Results for films with (11-20) faces: ionisation energy, minimum direct gap and surface energy

The ionisation energy, minimum direct gap and surface energy given here for 14 films with (11-20) faces were obtained by calculation, with PBE as the method and GPAW as the code.

| crystal | crystal structure | film | ionisation energy (eV) | minimum direct gap (eV) | surface energy (J/m²) |
|---|---|---|---|---|---|
| ScInN2(11-20) | R-3m | 6.6 Å | 4.36 | 0.36 | 1.847 |
| InN(11-20) | wurtzite | 9.0 Å | 5.35 | 0.42 | 1.269 |
| GeTe(11-20) | R3m | 8.5 Å | 4.75 | 0.82 | 0.204 |
| Al2GaSb2As(11-20) | P3m1 | 8.6 Å | 4.88 | 1.19 | 0.498 |
| ZnHgSe2(11-20) | P3m1 | 8.5 Å | 5.67 | 1.22 | 0.124 |
| AlGaInSb3(11-20) | P3m1 | 4.5 Å | 4.94 | 1.35 | 0.349 |
| CuAgCl2(11-20) | P3m1 | 5.9 Å | 5.58 | 1.54 | -0.011 |
| In2SbAs(11-20) | P3m1 | 4.5 Å | 5.13 | 1.56 | 0.281 |
| AgSbTeSe(11-20) | P3m1 | 4.2 Å | 5.08 | 1.71 | 0.052 |
| GaInP2(11-20) | P3m1 | 8.1 Å | 5.38 | 1.73 | 0.554 |
| LiCuCl2(11-20) | P3m1 | 7.8 Å | 5.32 | 2.40 | 0.099 |
| NaAgBrCl(11-20) | R3m | 8.3 Å | 5.72 | 2.44 | 0.189 |
| InAgS2(11-20) | R-3m | 7.6 Å | 6.41 | 2.54 | 0.100 |
| LiCl(11-20) | wurtzite | 5.9 Å | 7.43 | 5.78 | 0.206 |

Among all entries, LiCl(11-20) shows the highest ionisation energy and ScInN2(11-20) the lowest ionisation energy, with values of 7.43 eV and 4.36 eV respectively. For most pairs of crystals in the table, the one whose ionisation energy is higher also has the larger minimum direct gap.

Not every pair fits the tendency. The ionisation energy of InN(11-20) (5.35 eV) is higher than that of AlGaInSb3(11-20) (4.94 eV), but the minimum direct gap of InN(11-20), 0.42 eV, is smaller than the 1.35 eV found for AlGaInSb3(11-20). The tendency is broken by ZnHgSe2(11-20) and AgSbTeSe(11-20) as well, since ZnHgSe2(11-20) has the higher ionisation energy (5.67 eV against 5.08 eV) while its minimum direct gap, 1.22 eV, is smaller than the 1.71 eV of AgSbTeSe(11-20). If the crystals that contain chlorine are taken separately, their 4 values of ionisation energy average 6.01 eV, whereas the others average 5.20 eV.